A look at substitution energy and density of states near the Fermi level in point defects in crystals that contain tin

Using Quantum ESPRESSO 7.5 and rev-vdW-DF2, we calculated the substitution energy and density of states near the Fermi level for 9 point defects in crystals that contain tin, and the table shows the results.

\begin{tabular}{lrrrr}
\hline
crystal & crystal structure & defect & substitution energy (eV) & DOS within 0.4 eV of the Fermi level (states/eV per atom) \\
\hline
SnO & P4/nmm & Hf-doped, cell of 32 atoms & -2.006 & 0.1 \\
SnPbSeS & P3m1 & As-doped, cell of 36 atoms & 1.066 & 0.1 \\
NbW2SnS8 & P-6m2 & Se-doped, cell of 36 atoms & 0.511 & 0.3 \\
MoSnSe4 & P-6m2 & In-doped, cell of 24 atoms & -0.236 & 0.3 \\
PtSnSe4 & P-3m1 & W-doped, cell of 24 atoms & 0.254 & 0.3 \\
NbSnSe2S2 & P3m1 & Ta-doped, cell of 24 atoms & 0.048 & 0.4 \\
WSnSe4 & P-6m2 & Ta-doped, cell of 24 atoms & -1.222 & 0.4 \\
GeSn2Se6 & P-3m1 & Bi-doped, cell of 36 atoms & 0.858 & 0.4 \\
WSnTe4 & P-6m2 & In-doped, cell of 24 atoms & -0.017 & 0.4 \\
\hline
\end{tabular}

- In this table, substitution energy and density of states near the Fermi level show no clear connection.
- Among the 3 crystals that contain sulfur, the mean substitution energy is 0.542 eV. The remaining crystals average -0.395 eV.
- As-doped SnPbSeS has the highest substitution energy in the table, at 1.066 eV, and Hf-doped SnO the lowest, at -2.006 eV.

The defects here are neutral, and their energies refer to atoms exchanged with the pure elements.